Calculated volume per atom and density of crystals of space group Fm-3m

The table lists the volume per atom and density of 11 crystals of space group Fm-3m, as calculated with SevenNet-0 in SevenNet. The mean atomic mass was obtained from the formula, not from the calculations. Calculations of this kind do not establish that every one of these crystals can be made. Some of them exist only on paper.

| crystal | volume per atom (Å³) | mean atomic mass (u) | density (g/cm³) |
|---|---|---|---|
| Li8ICl7 | 18.122 | 26.9 | 2.5 |
| K2MnAgF6 | 16.311 | 35.5 | 3.6 |
| Cs3AlF6 | 20.941 | 54.0 | 4.3 |
| Rb2CrAgF6 | 17.102 | 44.5 | 4.3 |
| Cs2NaFeF6 | 17.457 | 45.9 | 4.4 |
| Cs2HfI6 | 47.904 | 134.0 | 4.6 |
| K2NbSbO6 | 13.224 | 38.9 | 4.9 |
| Sr2TiCrO6 | 11.872 | 37.1 | 5.2 |
| LaH3 | 10.796 | 35.5 | 5.5 |
| Ba2ScRuO6 | 13.949 | 51.7 | 6.2 |
| La2TiZnO6 | 12.454 | 48.7 | 6.5 |

In general, the volume per atom is smaller where the density is higher. An exception is seen for Cs2HfI6 and K2MnAgF6: Cs2HfI6 has the higher density of the two (4.6 g/cm³ against 3.6 g/cm³), yet its volume per atom is larger (47.904 Å³ against 16.311 Å³). Density is mean atomic mass divided by volume per atom. For Cs2HfI6, the mean atomic mass is 134.0 u, against 35.5 u for K2MnAgF6, and this difference outweighs the larger volume per atom of Cs2HfI6. Cs2HfI6 is therefore the denser. A mean density of 5.7 g/cm³ is found for the 4 crystals that contain oxygen. For the others, the mean is 4.2 g/cm³. At the top of the range in density stands La2TiZnO6 with 6.5 g/cm³. At the bottom stands Li8ICl7 with 2.5 g/cm³.